Maximum zone-centre phonon frequency without LO shift, electronic permittivity and lattice parameter a of crystals with the zinc-blende structure

The table below lists the maximum zone-centre phonon frequency without LO shift, electronic permittivity and lattice parameter a of 15 crystals with the zinc-blende structure. I calculate all values with PBEsol in VASP 6.6.1.

```
crystal,"max. phonon at Γ, no LO shift (cm⁻¹)",electronic relative permittivity,a (Å)
CsCl,113,2.023,7.66
RbBr,93,2.054,7.65
KBr,119,2.078,7.32
BaS,193,3.771,6.94
MgTe,238,5.583,6.44
ScAs,248,8.801,6.05
MgSe,271,4.730,5.94
ScP,321,8.450,5.87
LiBr,295,2.845,5.81
ZnS,280,6.064,5.36
BeSe,509,6.120,5.13
ScN,502,6.752,4.85
BP,810,9.336,4.52
GaN,533,5.936,4.50
AlN,652,4.638,4.38
```

Crystals with a higher maximum zone-centre phonon frequency without LO shift mostly have a higher electronic permittivity as well, though not without exception. Against this tendency, AlN has a higher maximum zone-centre phonon frequency without LO shift than ScAs (652 cm⁻¹ against 248 cm⁻¹) and yet a lower electronic permittivity (4.638 against 8.801). CsCl has the lowest electronic permittivity, 2.023, and BP the highest, 9.336. With one element going down a group (ScN 6.752, ScP 8.450, ScAs 8.801), the electronic permittivity rises step by step. Of the crystals in the table, 3 contain bromine. Their mean electronic permittivity is 2.326, against 6.017 for the others.